### Comparing crystals of space group P6_3/mmc by transverse speed of sound, elastic constant C13 and longitudinal speed of sound

The following table holds results for 13 crystals of space group P6_3/mmc, namely their transverse speed of sound, elastic constant C13 and longitudinal speed of sound. These were computed with MACE-MPA-0 in MACE.

| crystal | transverse speed of sound (km/s) | C13 (GPa) | longitudinal speed of sound (km/s) |
|---|---|---|---|
| CrB2 | 6.433 | 171.8 | 10.83 |
| LuTaN2 | 3.788 | 165.1 | 6.50 |
| ScInO3 | 3.260 | 81.3 | 6.42 |
| Ti2InB | 3.113 | 85.2 | 5.90 |
| ThAl3 | 2.617 | 75.4 | 5.00 |
| ScHfSi | 2.647 | 58.1 | 4.88 |
| SrCuN | 2.600 | 38.1 | 4.73 |
| Ta2Ga | 2.227 | 96.2 | 4.59 |
| CsAsO2 | 2.522 | 36.1 | 4.53 |
| Mg3Sn | 1.963 | 31.2 | 4.15 |
| ThPt3 | 1.768 | 128.2 | 3.77 |
| BaLiPdH3 | 1.809 | 13.8 | 3.70 |
| Sn | 1.697 | 24.4 | 3.30 |

As a general tendency, the elastic constant C13 and the longitudinal speed of sound rise together: crystals whose elastic constant C13 is higher usually have a higher longitudinal speed of sound. ScHfSi and ThPt3 are one counterexample. The elastic constant C13 of ThPt3 (128.2 GPa) is higher than that of ScHfSi (58.1 GPa), but the longitudinal speed of sound of ThPt3 (3.77 km/s) is lower than that of ScHfSi (4.88 km/s).